Minimum direct gap, volume per atom and formation energy for a set of crystals that contain antimony

This table gives the minimum direct gap, volume per atom and formation energy for 10 crystals that contain antimony. The values come from calculations with AM05, done in SIESTA.

| crystal | structure | minimum direct gap (eV) | volume per atom (Å³) | formation energy (eV/atom) |
|---|---|---|---|---|
| AlSb | P4_2/mnm | 1.12 | 31.27 | -0.0338 |
| B3SbP2 | P3m1 | 1.57 | 13.82 | -0.0392 |
| AlSb | zinc blende | 1.51 | 29.70 | -0.1051 |
| InSbSe2 | P3m1 | 0.72 | 38.89 | -0.1081 |
| AlIn2SbP2 | Imm2 | 0.38 | 26.94 | -0.1818 |
| AlGaSbAs | P3m1 | 0.37 | 26.07 | -0.2309 |
| Li3SbS4 | I-43m | 1.48 | 19.83 | -0.7192 |
| Li3Hg2SbO6 | C2/m | 1.02 | 11.83 | -1.3337 |
| TaAg2SbO6 | R-3 | 1.40 | 12.09 | -1.3987 |
| Li3Zn2SbO6 | C2/m | 2.56 | 9.83 | -1.7136 |

The volume per atom is largest for InSbSe2, with 38.89 Å³. It is smallest for Li3Zn2SbO6, with 9.83 Å³. Most crystals with a larger volume per atom also have a higher formation energy. The rule is not strict. The tendency fails for AlIn2SbP2 and B3SbP2. Of the two, AlIn2SbP2 has the larger volume per atom, with 26.94 Å³ against 13.82 Å³. But the formation energy of AlIn2SbP2 is lower: -0.1818 eV/atom against -0.0392 eV/atom. The 3 crystals that contain oxygen have a mean volume per atom of 11.25 Å³. For the others, the mean is 26.65 Å³.